Crystals of space group Pnnm: band gaps

The following table covers 8 crystals of space group Pnnm. The band gaps given there were calculated in GPAW with LDA. All structures had first been relaxed with PBE, and the calculations were made on those. The column for mean atomic mass requires no calculation, since it follows from the formula. It should be kept in mind that LDA usually underestimates band gaps compared with measurement.

```
crystal    band gap (eV)  mean atomic mass (u)
AlH3               2.695                     8
GaHO2              2.974                    26
FeS2               0.735                    40
Co2C               0.000                    43
GaInCu2O4          0.403                    47
CoNiAs2            0.000                    67
PtGe2              0.000                   113
CuAuSn2            0.000                   124
```

There is a general tendency for the mean atomic mass to be lower where the band gap is larger. This does not hold for GaHO2 and AlH3. The band gap of GaHO2 is larger, at 2.974 eV against 2.695 eV, but its mean atomic mass is higher, at 26 u against 8 u.